Table of formation energy, density of states near the Fermi level and mean nearest-neighbour distance for crystals that contain iridium

Calculations with PBEsol in the unnamed plane-wave code give the formation energy, density of states near the Fermi level and mean nearest-neighbour distance of the 8 crystals that contain iridium shown in the table. The mean atomic mass follows from the formula alone and is not computed.

```json
[
  {"crystal": "Al2RhIr", "structure": "Heusler", "formation energy (eV/atom)": -1.0130, "mean atomic mass (u)": 87.27, "DOS within 0.2 eV of the Fermi level (states/eV per atom)": 0.33, "mean nearest-neighbour distance (Å)": 2.58},
  {"crystal": "ScIrSi3", "structure": "I4mm", "formation energy (eV/atom)": -0.6843, "mean atomic mass (u)": 64.29, "DOS within 0.2 eV of the Fermi level (states/eV per atom)": 0.31, "mean nearest-neighbour distance (Å)": 2.43},
  {"crystal": "TiCoIr", "structure": "Imma", "formation energy (eV/atom)": -0.4492, "mean atomic mass (u)": 99.67, "DOS within 0.2 eV of the Fermi level (states/eV per atom)": 1.33, "mean nearest-neighbour distance (Å)": 2.52},
  {"crystal": "Ir4SiGe3", "structure": "Cm", "formation energy (eV/atom)": -0.3379, "mean atomic mass (u)": 126.86, "DOS within 0.2 eV of the Fermi level (states/eV per atom)": 0.28, "mean nearest-neighbour distance (Å)": 2.44},
  {"crystal": "V7Ir", "structure": "I4/mmm", "formation energy (eV/atom)": -0.2824, "mean atomic mass (u)": 68.60, "DOS within 0.2 eV of the Fermi level (states/eV per atom)": 0.86, "mean nearest-neighbour distance (Å)": 2.54},
  {"crystal": "TiIr2Mo5", "structure": "P-4m2", "formation energy (eV/atom)": -0.2393, "mean atomic mass (u)": 114.01, "DOS within 0.2 eV of the Fermi level (states/eV per atom)": 1.01, "mean nearest-neighbour distance (Å)": 2.52},
  {"crystal": "Ir4SiGe", "structure": "P-6m2", "formation energy (eV/atom)": -0.1735, "mean atomic mass (u)": 144.93, "DOS within 0.2 eV of the Fermi level (states/eV per atom)": 0.49, "mean nearest-neighbour distance (Å)": 2.51},
  {"crystal": "Ag3Ir3Sb2", "structure": "P4mm", "formation energy (eV/atom)": 0.1891, "mean atomic mass (u)": 142.97, "DOS within 0.2 eV of the Fermi level (states/eV per atom)": 0.48, "mean nearest-neighbour distance (Å)": 2.78}
]
```

The formation energy and the mean atomic mass tend to rise together: where the formation energy is higher, the mean atomic mass is usually higher too. The trend does not hold for every pair. V7Ir has the higher formation energy (−0.2824 eV/atom against −0.4492 eV/atom), yet its mean atomic mass is lower than that of TiCoIr (68.60 u against 99.67 u). At one end of the formation energy range stands Ag3Ir3Sb2 with 0.1891 eV/atom. At the other end stands Al2RhIr with −1.0130 eV/atom.